## Results for crystals that contain potassium: formation energy and band gap

This table holds formation energy and band gap for 7 crystals that contain potassium. The values come from r2SCAN calculations run in GPAW.

```
crystal,formation energy (eV/atom),band gap (eV)
CsRb2KZr2F12 (P3m1),-3.68,7.55
KScHf2O6 (Amm2),-3.35,3.93
KScZr2O6 (Amm2),-3.32,3.91
KIF4 (I4/mcm),-2.05,3.40
K6Au2Si5Ge3 (Pm),-0.24,0.97
KGeAsO (R3m),-0.42,0.92
KNa5Sb2 (P3m1),-0.56,0.87
```

CsRb2KZr2F12 tops the table in band gap with 7.55 eV, while KNa5Sb2 comes last with 0.87 eV. The band gap and the formation energy tend to move in opposite directions: a larger band gap usually comes with a lower formation energy. K6Au2Si5Ge3 and KNa5Sb2 go against this. The band gap is 0.97 eV for K6Au2Si5Ge3 and 0.87 eV for KNa5Sb2, while the formation energy is -0.24 eV/atom for K6Au2Si5Ge3 and -0.56 eV/atom for KNa5Sb2, so K6Au2Si5Ge3 has the higher formation energy despite its larger band gap.